Table of maximum shift of a host atom, defect formation energy, outward shift of the neighbours and density of states near the Fermi level for gallium vacancies

For 6 gallium vacancies we computed the maximum shift of a host atom, defect formation energy, outward shift of the neighbours and density of states near the Fermi level with PBE in VASP, and the results are collected in the table.

| crystal | crystal structure | defect | max. shift of a host atom (Å) | defect formation energy (eV) | mean outward shift of neighbours (Å) | DOS within 0.4 eV of the Fermi level (states/eV per atom) |
|---|---|---|---|---|---|---|
| LiGa4Ru | P4/mmm | Ga vacancy, cell of 23 atoms | 1.3 | 1.26 | -0.20 | 0.4 |
| Ga4AsPN2 | P3m1 | Ga vacancy (next to 3 N), cell of 31 atoms | 0.4 | 2.97 | 0.23 | 0.2 |
| Al2Ga4PN5 | P3m1 | Ga vacancy (site 2 of 4), cell of 35 atoms | 0.4 | 3.96 | 0.16 | 0.2 |
| Zr4AlGaC2 | P-6m2 | Ga vacancy, cell of 31 atoms | 0.1 | 2.44 | 0.00 | 0.5 |
| Sc3GaC | Pm-3m | Ga vacancy, cell of 34 atoms | 0.1 | 3.66 | 0.09 | 0.4 |
| Zr2Ga | I4/mcm | Ga vacancy, cell of 23 atoms | 0.0 | 1.09 | 0.00 | 1.0 |

The Ga vacancy in Ga4AsPN2 has the largest outward shift of the neighbours in the table, at 0.23 Å, and the Ga vacancy in LiGa4Ru has the smallest outward shift of the neighbours, at -0.20 Å. The outward shift of the neighbours and the defect formation energy broadly move together here. Where the outward shift of the neighbours is larger, the defect formation energy is mostly higher too. An example that breaks the trend is the Ga vacancy in Ga4AsPN2, which has a larger outward shift of the neighbours than the Ga vacancy in Al2Ga4PN5 (0.23 Å and 0.16 Å) but a defect formation energy that is lower (2.97 eV and 3.96 eV).